Here are 10 crystals with the cubic perovskite structure that contain chlorine, each with its mean nearest-neighbour distance, bulk modulus and band gap as calculated by PBEsol. The calculations were run in VASP 6.6.1.

| crystal | mean nearest-neighbour distance (Å) | bulk modulus (GPa) | band gap (eV) |
|---|---|---|---|
| TaClF3 | 2.1844 | 159.5 | 0.0 |
| BaLiCl3 | 2.5934 | 39.1 | 4.2 |
| KMgCl3 | 2.6742 | 35.1 | 4.4 |
| CsZnCl3 | 2.6842 | 41.5 | 1.4 |
| CsScCl3 | 2.7455 | 39.5 | 0.0 |
| CsCdCl3 | 2.8200 | 35.9 | 1.7 |
| CsGeCl3 | 2.8212 | 31.5 | 0.6 |
| KHgCl3 | 2.8339 | 34.5 | 0.0 |
| CsHgCl3 | 2.8574 | 34.4 | 0.0 |
| CsPbCl3 | 3.0391 | 25.1 | 1.8 |

The mean nearest-neighbour distance and the bulk modulus are broadly linked in an inverse way, in that crystals with a larger mean nearest-neighbour distance mostly show a lower bulk modulus. The tendency does not hold everywhere. Compared with BaLiCl3, CsZnCl3 has a larger mean nearest-neighbour distance (2.6842 Å against 2.5934 Å) but a higher bulk modulus (41.5 GPa against 39.1 GPa). Of all the crystals in the table, CsPbCl3 has the largest mean nearest-neighbour distance, at 3.0391 Å, and TaClF3 has the smallest, at 2.1844 Å. Consider CsZnCl3 2.6842 Å, CsCdCl3 2.8200 Å, CsHgCl3 2.8574 Å. As one element is replaced by the next heavier member of its group, the mean nearest-neighbour distance increases each time.